For 13 crystals that contain selenium, the formation energy and volume per atom were calculated with PBEsol+D3(BJ) in SIESTA 5.4.2. The results are listed in the table below. Such calculations leave open whether all these crystals can be made. Several of them exist only on paper.

| crystal | formation energy (eV/atom) | volume per atom (Å³) |
|---|---|---|
| Zn2HgTe2Se (I-4m2) | −0.1770 | 28.0 |
| Zn2HgTe2Se (P3m1) | −0.1812 | 27.7 |
| Zn3HgTe2Se2 (P3m1) | −0.2060 | 26.6 |
| Zn4Te3Se (P-43m) | −0.2154 | 26.5 |
| GaCuSe2 (I-42d) | −0.3277 | 21.5 |
| Cd4TeSeS2 (Cm) | −0.4868 | 27.3 |
| In2SeS (R3m) | −0.5382 | 26.7 |
| Mg3BeHg3Se7 (R3m) | −0.6158 | 25.6 |
| Ga2SeS (R3m) | −0.6448 | 22.2 |
| Zn4SeS3 (P-43m) | −0.7056 | 19.9 |
| Zn7Se3S4 (R3m) | −0.7415 | 19.9 |
| Al2SeS (R3m) | −0.7741 | 22.3 |
| Na2MgSeS (I2_12_12_1) | −1.1689 | 25.0 |

Crystals with a higher formation energy tend to have a larger volume per atom. GaCuSe2 and Mg3BeHg3Se7 run against this tendency. Although the formation energy of GaCuSe2 is higher, −0.3277 eV/atom as against −0.6158 eV/atom, its volume per atom (21.5 Å³) is smaller than that of Mg3BeHg3Se7 (25.6 Å³). The formation energy is highest for Zn2HgTe2Se (I-4m2) (−0.1770 eV/atom) and lowest for Na2MgSeS (−1.1689 eV/atom). Among the 5 crystals that contain tellurium, the formation energy averages −0.2533 eV/atom, and among the others it averages −0.6896 eV/atom.